Table of lattice parameter a, Debye temperature and density for crystals with the zinc-blende structure

The table below lists the lattice parameter a, Debye temperature and density of 6 crystals with the zinc-blende structure, calculated with vdW-DF-cx in SIESTA 5.4.2.

| crystal | a (Å) | elastic Debye temperature (K) | density (g/cm³) |
|---|---|---|---|
| ZnO | 4.59 | 405.03 | 5.599 |
| SiC | 4.39 | 1149.33 | 3.148 |
| InP | 5.93 | 285.78 | 4.636 |
| GaAs | 5.74 | 322.63 | 5.086 |
| InAs | 6.15 | 233.13 | 5.415 |
| MgSe | 6.01 | 245.38 | 3.167 |

The highest Debye temperature in the table belongs to SiC, with 1149.33 K. The lowest belongs to InAs, with 233.13 K. The order by lattice parameter a is the order by Debye temperature reversed, for every crystal in the table.